Below are calculated values of the minimum direct gaps for 6 crystals of space group I4_1/a. The method is PBE0@PBE, and the program is GPAW. These calculations start from structures relaxed with PBE. The mean atomic mass follows directly from the formula. No calculation is needed for it.

| crystal | minimum direct gap (eV) | mean atomic mass (u) |
|---|---|---|
| LiIO4 | 5.06 | 32.97 |
| SnSiO4 | 4.24 | 35.13 |
| NaIO4 | 4.70 | 35.65 |
| KIO4 | 5.23 | 38.33 |
| HfSiO4 | 7.78 | 45.10 |
| HfGeO4 | 6.70 | 52.52 |

Of all crystals in the table, HfSiO4 has the largest minimum direct gap, at 7.78 eV. The smallest minimum direct gap belongs to SnSiO4, at 4.24 eV. Most crystals with a higher mean atomic mass also have a larger minimum direct gap. The rule is not strict. SnSiO4 does not fit the pattern when set beside LiIO4. Its mean atomic mass is higher (35.13 u against 32.97 u). Its minimum direct gap is smaller (4.24 eV against 5.06 eV). The minimum direct gap averages 5.00 eV over the 3 crystals that contain iodine. Over the rest it averages 6.24 eV.